Calculated values only: volume per atom, minimum direct gap and density of 7 crystals that contain tin, obtained with the unnamed code at the PBE+D3(BJ) level. The mean atomic mass is not a calculated result. It follows directly from the formula.

```
crystal     structure  mean atomic mass (u)  volume per atom (Å³)  minimum direct gap (eV)  density (g/cm³)
SnSeS            C2/m                 76.58                24.211                      1.0              5.3
CdSnO2         P2_1/m                 65.78                17.119                      1.0              6.4
HfSn2Se3S3       P3m1                 83.22                23.749                      1.1              5.8
SnS2            Fd-3m                 60.94                23.149                      1.2              4.4
Mg3Sn5O8         P4mm                 49.65                17.205                      1.3              4.8
SnS2            I-42d                 60.94                26.545                      1.6              3.8
ZnSnF6             Pm                 37.26                13.307                      1.9              4.6
```

In general, the mean atomic mass falls as the minimum direct gap rises, with a few departures. Compare HfSn2Se3S3 with CdSnO2. The minimum direct gap of HfSn2Se3S3 is 1.1 eV, that of CdSnO2 1.0 eV, and yet the mean atomic mass of HfSn2Se3S3 (83.22 u) is higher than that of CdSnO2 (65.78 u).